### Band gap and maximum zone-centre phonon frequency without LO shift for a set of crystals that contain germanium

For 12 crystals that contain germanium, band gap and maximum zone-centre phonon frequency without LO shift were computed at the AM05 level using VASP 6.6.1 and are summarized in the table. The mean atomic mass is not a calculated quantity. It follows directly from the chemical formula.

| crystal | band gap (eV) | mean atomic mass (u) | max. phonon at Γ, no LO shift (cm⁻¹) |
|---|---|---|---|
| Ge2TeSe (P4/mmm) | 0.000 | 88.0 | 96.0 |
| CoGe (P2_13) | 0.000 | 65.8 | 300.7 |
| InGe (zinc blende) | 0.000 | 93.7 | 165.7 |
| Al2GeC (P6_3/mmc) | 0.000 | 34.7 | 606.1 |
| MnRh2Ge (Heusler) | 0.000 | 83.3 | 247.9 |
| SiGe3 (P3m1) | 0.227 | 61.5 | 393.5 |
| SiGe (P-6m2) | 0.316 | 50.4 | 461.9 |
| GeSe (R3m) | 0.320 | 75.8 | 134.6 |
| SiGe (P3m1) | 0.406 | 50.4 | 473.4 |
| Si7Ge (Pmm2) | 0.440 | 33.7 | 501.2 |
| Si2Ge (Imm2) | 0.492 | 42.9 | 478.3 |
| ZrPdGe (half-Heusler) | 0.690 | 90.1 | 219.3 |

A higher maximum zone-centre phonon frequency without LO shift is mostly accompanied by a lower mean atomic mass. InGe deviates from this trend: its maximum zone-centre phonon frequency without LO shift (165.7 cm⁻¹) exceeds that of Ge2TeSe (96.0 cm⁻¹), yet its mean atomic mass (93.7 u) is higher than that of Ge2TeSe (88.0 u). ZrPdGe and GeSe also depart from the trend. ZrPdGe has the higher maximum zone-centre phonon frequency without LO shift (219.3 cm⁻¹ against 134.6 cm⁻¹), but its mean atomic mass is higher than that of GeSe (90.1 u against 75.8 u).